### Calculated maximum atomic spin moments of crystals that contain cobalt

Given below are maximum atomic spin moments of 14 crystals that contain cobalt, as calculated with r2SCAN using GPAW. The geometries used here come from an earlier relaxation with PBEsol. The mean atomic mass is not a calculated result. It follows from the formula.

| crystal | mean atomic mass (u) | max. spin moment of an atom (μB) |
|---|---|---|
| FeCo2Pt (Pmm2) | 92.20 | 2.982 |
| Fe5Co2NiPt2 (P4/mmm) | 84.59 | 3.078 |
| FeCoAu (Pmm2) | 103.92 | 3.079 |
| Co2Ir (CdI2 type) | 103.36 | 2.027 |
| CoNiCu (Imm2) | 60.39 | 1.953 |
| MnCoSi (P6_3/mmc) | 47.32 | 2.788 |
| CoPd (WC type) | 82.68 | 2.134 |
| Fe2CoCu (Pmmm) | 58.54 | 2.796 |
| FeCoPd (P3m1) | 73.73 | 3.030 |
| Mn2CoNiSi2 (P-6m2) | 47.28 | 2.816 |
| Ti2CoCu (P4mm) | 54.55 | 1.304 |
| InFeCo2 (Heusler) | 72.13 | 3.001 |
| Fe2Co2NiPd (P3m1) | 65.78 | 2.941 |
| Co3W3SiGe2 (P-62m) | 100.18 | 1.036 |

Knowing the maximum atomic spin moment of a crystal here says little about its mean atomic mass. A mean maximum atomic spin moment of 2.987 μB is found for the 7 crystals that contain iron, against 2.008 μB for the rest.